For 7 sheets that contain bismuth, the table gives interlayer binding energy, mean nearest-neighbour distance and layer spacing. Everything in it was computed with PET-MAD-S 1.6+D3(BJ) in UPET.

```
crystal                                form  binding energy of the two layers (J/m²)  mean nearest-neighbour distance (Å)  layer spacing (Å)
BiSbTe3    turned 180°, Te over a deeper Te                                    0.315                                3.051              10.63
Bi2Te2Se               parallel, Te over Bi                                    0.309                                3.049              10.40
Bi2Te2S              turned 180°, Te over S                                    0.315                                3.012              10.22
BiSbTe2Se              parallel, Te over Te                                    0.191                                3.008              11.19
BiSbTeSe2              parallel, Se over Se                                    0.175                                2.891              10.82
Bi2S3                   parallel, S over Bi                                    0.321                                2.772               9.39
BiSbS3                  parallel, S over Bi                                    0.334                                2.728               9.33
```

There is a general tendency for the layer spacing to be smaller where the interlayer binding energy is higher, with some exceptions. It doesn't hold for BiSbTe3 and Bi2Te2Se. With 0.315 J/m² against 0.309 J/m², BiSbTe3 has the higher interlayer binding energy of the two, yet its layer spacing (10.63 Å) is larger than that of Bi2Te2Se (10.40 Å). BiSbS3 has the highest interlayer binding energy in the table (0.334 J/m²), and BiSbTeSe2 has the lowest interlayer binding energy (0.175 J/m²).